Computed substitution energy and maximum gap near the Fermi level of point defects in crystals that contain germanium

This table gives calculated values of the substitution energy and maximum gap near the Fermi level for 9 point defects in crystals that contain germanium. The calculations used rev-vdW-DF2 and were carried out in Quantum ESPRESSO.

```
crystal     crystal structure                      defect  substitution energy (eV)  max. gap near the Fermi level (eV)
GeSb2Te4                  R3m   B-doped, cell of 28 atoms                       2.3                                0.42
GeS                      Pnma   N-doped, cell of 32 atoms                       2.1                                1.04
Sc2Ge2S5                P-3m1  Br-doped, cell of 36 atoms                       1.2                                0.88
Ge2SeS                 Pmn2_1  Ga-doped, cell of 32 atoms                       0.2                                0.76
GeBi2Te4                 R-3m  Pb-doped, cell of 28 atoms                       0.1                                0.46
GeSb2Se4                  R3m   S-doped, cell of 28 atoms                      -0.1                                0.26
ScGe2SbTe5               P3m1  Ga-doped, cell of 36 atoms                      -0.1                                0.27
GeSb2S4                   R3m  Ga-doped, cell of 28 atoms                      -0.2                                0.41
GeSb2Te2S2                R3m  Pb-doped, cell of 28 atoms                      -0.4                                0.36
```

The highest substitution energy in the table belongs to B-doped GeSb2Te4, with 2.3 eV. The lowest substitution energy is that of Pb-doped GeSb2Te2S2, with -0.4 eV. A higher substitution energy is, for the most part, accompanied by a larger maximum gap near the Fermi level. One deviation concerns B-doped GeSb2Te4 and Br-doped Sc2Ge2S5. The substitution energy is higher for B-doped GeSb2Te4, at 2.3 eV against 1.2 eV, but the maximum gap near the Fermi level of B-doped GeSb2Te4, 0.42 eV, is smaller than that of Br-doped Sc2Ge2S5, 0.88 eV. The defect energies apply to neutral defects and are referenced to atoms exchanged with the pure elements.